# Volume per atom and formation energy in crystals of three elements

For 9 crystals of three elements, the volume per atom and formation energy given below were calculated with MACE-MPA-0+D3(BJ) using MACE.

\begin{tabular}{lrrr}
\hline
crystal & structure & volume per atom (Å³) & formation energy (eV/atom) \\
\hline
MgTiO3 & R3c & 10.3 & -3.159 \\
Cd3Se3O10 & P2\_1 & 14.6 & -1.159 \\
Rb3NbS4 & I-42m & 39.0 & -1.180 \\
Ca3Mg3N4 & C2 & 14.6 & -0.852 \\
CaAl4O7 & C2/c & 12.6 & -3.255 \\
Ga5InAs6 & P3m1 & 23.9 & -0.278 \\
Mg2Zn3O5 & C2/m & 9.7 & -2.085 \\
LiNbO3 & R-3 & 11.3 & -2.650 \\
Mg2Pt3O8 & R-3m & 11.7 & -1.350 \\
\hline
\end{tabular}

Rb3NbS4 has the largest volume per atom in the table, at 39.0 Å³, and Mg2Zn3O5 the smallest, at 9.7 Å³. Volume per atom and formation energy tend to rise together, a larger volume per atom mostly going with a higher formation energy.

The tendency does not hold for CaAl4O7 and Mg2Zn3O5: the volume per atom of CaAl4O7 is larger (12.6 Å³ against 9.7 Å³), while its formation energy is lower (-3.255 eV/atom against -2.085 eV/atom). Crystals that contain oxygen, 6 in number, average a volume per atom of 11.7 Å³, the others 25.8 Å³.